This table covers 6 crystals of space group Cm. The columns give minimum direct gap, mean nearest-neighbour distance and formation energy, calculated with PBEsol using VASP.

| crystal | minimum direct gap (eV) | mean nearest-neighbour distance (Å) | formation energy (eV/atom) |
|---|---|---|---|
| Cd5HgTe5S | 0.280 | 2.718 | -0.36 |
| Zn3HgTe2SeS | 0.385 | 2.470 | -0.42 |
| Zn2CdTe2S | 0.671 | 2.470 | -0.47 |
| Al3InSe6 | 0.979 | 2.446 | -0.69 |
| YGaBN3 | 0.944 | 1.758 | -0.79 |
| KAgCl2 | 1.973 | 2.642 | -1.09 |

Crystals with a higher formation energy mostly have a smaller minimum direct gap. The tendency does not hold for Al3InSe6 and YGaBN3. Al3InSe6 has a higher formation energy (-0.69 eV/atom vs. -0.79 eV/atom). Its minimum direct gap is nonetheless larger (0.979 eV vs. 0.944 eV). Averaged over the 3 crystals that contain sulfur, the formation energy is -0.42 eV/atom. The remaining crystals give -0.86 eV/atom. For the formation energy, KAgCl2 marks the low end of the table and Cd5HgTe5S the high end.